### Results on mean nearest-neighbour distance and band gap for crystals that contain fluorine

So far, 12 crystals that contain fluorine have been calculated with PBEsol in VASP 6.6.1, and their mean nearest-neighbour distance and band gap are listed in the table.

| crystal | structure | mean nearest-neighbour distance (Å) | band gap (eV) |
|---|---|---|---|
| Mg2CuAuF6 | Fm-3m | 2.1068 | 0.0 |
| NiF3 | R-3 | 1.8416 | 0.2 |
| SrCdNF | R3m | 2.3545 | 0.6 |
| LiTlNiF4 | I4mm | 2.0506 | 0.6 |
| TaNbO4F2 | P4/mmm | 1.9523 | 1.2 |
| BiCN2F | Cmcm | 1.6832 | 1.5 |
| Na8Tl2Br2Cl7F | Pm | 2.7601 | 3.1 |
| Rb2NaBiF6 | P4/mmm | 2.3578 | 3.3 |
| K2SnF6 | P-3 | 2.1593 | 5.3 |
| Ca3ZnF8 | Cmmm | 2.1271 | 5.5 |
| CsNbF6 | R-3 | 2.0551 | 5.6 |
| Li3HF2 | C2/c | 1.9935 | 6.1 |

At 6.1 eV, the band gap of Li3HF2 is the largest in the set, while Mg2CuAuF6 comes lowest with 0.0 eV. Here, band gap seems unrelated to mean nearest-neighbour distance. Although SrCdNF and Rb2NaBiF6 have nearly the same mean nearest-neighbour distance (2.3545 Å and 2.3578 Å), their band gaps differ clearly, at 0.6 eV and 3.3 eV. Band gaps calculated with PBEsol are usually smaller than measured ones.